## Results for crystals of space group I4/mmm: band gaps

Below are 11 crystals of space group I4/mmm with their band gaps. The values come from calculations with PBE+D3(BJ), run in CP2K. All calculations start from structures relaxed with PBEsol. The mean atomic mass is fixed by the formula. It is not an output of the calculations.

| crystal | band gap (eV) | mean atomic mass (u) |
|---|---|---|
| SrCa2F6 | 7.13 | 31.31 |
| K2MgCl4 | 4.86 | 34.90 |
| La2MgO4 | 2.43 | 52.30 |
| K2HgO2 | 2.23 | 62.16 |
| Ca2ZnN2 | 0.70 | 34.71 |
| Ba2ZnN2 | 0.42 | 73.61 |
| La2ZnO4 | 0.40 | 58.17 |
| SrIn4 | 0.00 | 109.38 |
| SrAl4 | 0.00 | 39.11 |
| SrGa4 | 0.00 | 73.30 |
| BaCu2As2 | 0.00 | 82.85 |

Crystals with a larger band gap mostly have a lower mean atomic mass. This does not hold for Ba2ZnN2 and SrAl4. Ba2ZnN2 has the larger band gap of the two, 0.42 eV against 0.00 eV. Its mean atomic mass of 73.61 u is higher than the 39.11 u of SrAl4.